For 10 films that contain aluminium, we calculated the surface energy and band gap with PBEsol, using Quantum ESPRESSO. The results are collected in the table below.

```
crystal,crystal structure,film,surface energy (J/m²),band gap (eV)
AlB2N3(100),I-4m2,5.4 Å,0.94,1.94
AlGa3As2P2(010),Cm,3.9 Å,0.65,1.72
BaAlSiH(11-20),P3m1,10.8 Å,0.93,0.45
Al3In2SbAs4(11-20),R3m,6.3 Å,0.65,0.31
Al2CoRu(110),P4/mmm,8.2 Å,2.49,0.00
Al2RuN3(010),Pmmn,6.2 Å,1.41,0.00
Al2Ru(110),I4/mmm,17.7 Å,1.96,0.00
Ti4AlCoN2(11-20),P-6m2,7.3 Å,2.31,0.00
AlGaNiRu(110),P4mm,6.3 Å,1.91,0.00
Zr2AlC(11-20),P6_3/mmc,8.2 Å,2.16,0.00
```

With 0.94 J/m² and 0.93 J/m², AlB2N3(100) and BaAlSiH(11-20) are nearly equal in surface energy, yet the band gap is 1.94 eV for AlB2N3(100) and 0.45 eV for BaAlSiH(11-20). As a rule, the band gap tends to be smaller where the surface energy is higher.

Against the tendency, the band gap of AlB2N3(100) is larger than that of Al3In2SbAs4(11-20) (1.94 eV against 0.31 eV), even though AlB2N3(100) has the higher surface energy (0.94 J/m² against 0.65 J/m²). For the 4 entries that contain ruthenium, the surface energy averages 1.94 J/m². The remaining entries average 1.27 J/m².